Below are calculated outward shift of the neighbours, defect formation energy and maximum shift of a host atom for 16 tin vacancies. The values come from PBEsol calculations run in VASP.

| crystal | crystal structure | defect | mean outward shift of neighbours (Å) | defect formation energy (eV) | max. shift of a host atom (Å) |
|---|---|---|---|---|---|
| SiSn | R3m | Sn vacancy (site 2 of 5), cell of 29 atoms | −0.797 | 2.031 | 2.5 |
| Si7Sn | R3 | Sn vacancy, cell of 31 atoms | −0.512 | 2.799 | 1.6 |
| HfSn3S8 | R-3m | Sn vacancy, cell of 23 atoms | −0.194 | 2.357 | 0.8 |
| Sn2PbTe2Se | P3m1 | Sn vacancy (next to 6 Te), cell of 23 atoms | −0.071 | 1.052 | 0.2 |
| Pt2Sn3 | P6_3/mmc | Sn vacancy (10-fold site), cell of 29 atoms | −0.062 | 0.702 | 0.2 |
| Hf2SnC | P6_3/mmc | Sn vacancy, cell of 31 atoms | −0.011 | 2.573 | 0.1 |
| Si3SnC4 | P3m1 | Sn vacancy, cell of 31 atoms | −0.010 | 4.449 | 0.2 |
| SnSeS | R3m | Sn vacancy (site 2 of 2), cell of 23 atoms | 0.000 | 5.215 | 0.2 |
| CdSnTe2 | R-3m | Sn vacancy, cell of 27 atoms | 0.005 | 0.722 | 0.1 |
| SnSe | rock salt | Sn vacancy, cell of 31 atoms | 0.021 | −0.004 | 0.1 |
| Si2GeSn3N8 | Imm2 | Sn vacancy (6-fold site), cell of 27 atoms | 0.053 | 6.862 | 0.1 |
| SiSn3O8 | Cmmm | Sn vacancy (site 1 of 2), cell of 23 atoms | 0.072 | 10.783 | 0.2 |
| Sn3N4 | Fd-3m | Sn vacancy (4-fold site), cell of 27 atoms | 0.134 | 8.065 | 0.1 |
| Sn2PbSe2S | P-3m1 | Sn vacancy, cell of 23 atoms | 0.140 | 1.150 | 0.3 |
| SnPb3Se4 | Pm-3m | Sn vacancy, cell of 31 atoms | 0.183 | 1.525 | 0.2 |
| RbKSn2O3 | R-3m | Sn vacancy, cell of 27 atoms | 0.231 | 4.378 | 0.5 |

Sorting by defect formation energy leaves the outward shift of the neighbours without a recognizable pattern. Splitting the table into the 5 crystals that contain silicon and the rest gives mean defect formation energies of 5.385 eV and 2.521 eV. In the table, the Sn vacancy in SnSe has the lowest defect formation energy, −0.004 eV, and the Sn vacancy in SiSn3O8 the highest, 10.783 eV.